## Calculated Grüneisen parameter, formation energy, effective hole mass and volume per atom for crystals that contain barium

Each row holds one of 15 crystals that contain barium, with its Grüneisen parameter, formation energy, effective hole mass and volume per atom as calculated by PBEsol in VASP 6.6.1.

```
crystal,structure,Grüneisen parameter at 300 K,formation energy (eV/atom),hole mass (mₑ),volume per atom (Å³)
BaCuSF,P4/nmm,2.077,-2.11,0.87,18.2
Ba4SeS3,Pm-3m,1.463,-2.12,0.51,32.6
BaSrCu4O4,I-4m2,1.378,-1.39,1.34,15.4
BaSr3F8,Pm-3m,1.703,-3.94,2.77,16.8
BaSr3Cl8,Pm-3m,1.808,-2.57,1.04,28.5
Ba2SnO4,I4/mmm,1.655,-2.45,1.70,16.4
BaSr2Al3Si3H3,R3,1.146,-0.48,0.77,19.1
Ba2SrAl3Ge3H3,R3,1.184,-0.56,1.03,20.0
BaSrCl4,P4/mmm,1.799,-2.57,1.08,29.8
Ba2NbAlO6,Fm-3m,1.701,-3.11,1.12,12.5
Ba4TeSe3,Pm-3m,1.520,-1.97,0.41,36.9
Ba2AlGaSi2H2,Cm,1.172,-0.49,0.65,20.1
BaLiAs,P6_3/mmc,1.182,-1.00,0.19,26.3
Ba2NCl,R-3m,1.484,-1.44,1.56,26.7
Ba3SrF8,Pm-3m,1.700,-3.93,3.15,18.4
```

The data show a tendency for the formation energy to fall as the Grüneisen parameter rises, so crystals with a larger Grüneisen parameter mostly show a lower formation energy. Compare BaCuSF with Ba3SrF8: BaCuSF has a larger Grüneisen parameter (2.077 against 1.700), and still its formation energy is higher (-2.11 eV/atom against -3.93 eV/atom). BaCuSF has the largest Grüneisen parameter in the table, at 2.077, and BaSr2Al3Si3H3 has the smallest, at 1.146. For the 3 crystals that contain hydrogen, the Grüneisen parameter averages 1.167, compared with 1.623 for the rest.